# Fermi velocity and density of states near the Fermi level of crystals that contain palladium

We calculated the Fermi velocity and density of states near the Fermi level of 19 crystals that contain palladium with HSE06 in the unnamed code. The results are collected in the table below. All structures had first been relaxed with r2SCAN. The properties were then calculated with another method. The mean atomic mass follows from the chemical formula alone, so it is not a calculated result.

```
crystal           mean atomic mass (u)  mean Fermi velocity (×10⁵ m/s)  DOS within 0.2 eV of the Fermi level (states/eV per atom)
NbPd2 (I4/mmm)                   101.9                            5.22                                                       0.40
PdPt2 (I4/mmm)                   165.5                            4.51                                                       1.23
Pd3Sn (I4/mmm)                   109.5                           10.25                                                       0.27
AlCuPd2 (P4/mmm)                  75.8                            7.73                                                       0.17
Pd2Mo (I4/mmm)                   102.9                            3.00                                                       0.53
CuAgPdSn (Pmmm)                   99.1                           10.78                                                       0.28
ScInPdPt (F-43m)                 115.3                            8.41                                                       0.38
PdRu (P4/nmm)                    103.7                            6.05                                                       0.79
PdPt3 (Cmmm)                     172.9                            4.00                                                       1.26
PdRh2 (Immm)                     104.1                            3.77                                                       1.20
InCuPd2 (P4/mmm)                  97.8                            8.81                                                       0.17
Pd2W (I4/mmm)                    132.2                            2.66                                                       0.37
Zn2CuPd (P4/mmm)                  75.2                           10.06                                                       0.27
BaPdAs (P-6m2)                   106.2                            6.91                                                       0.37
InAu2Pd (P4/mmm)                 153.8                            8.66                                                       0.35
Au3Pd (Pmm2)                     174.3                            9.16                                                       0.29
In2Pd (P4/mmm)                   112.0                           11.21                                                       0.33
InAuPd2 (P4/mmm)                 131.2                            7.05                                                       0.17
TaPd2 (I4/mmm)                   131.3                            5.96                                                       0.32
```

In2Pd has the highest Fermi velocity, 11.21 ×10⁵ m/s. Pd2W has the lowest, 2.66 ×10⁵ m/s. Crystals with a higher density of states near the Fermi level mostly have a lower Fermi velocity. This is a tendency, not a strict rule. Compare In2Pd and AlCuPd2. In2Pd has the higher density of states near the Fermi level, 0.33 states/eV per atom against 0.17 states/eV per atom. Its Fermi velocity, however, is higher: 11.21 ×10⁵ m/s against 7.73 ×10⁵ m/s. Averaged over the 4 crystals that contain copper, the Fermi velocity is 9.35 ×10⁵ m/s. Averaged over the rest, it is 6.45 ×10⁵ m/s.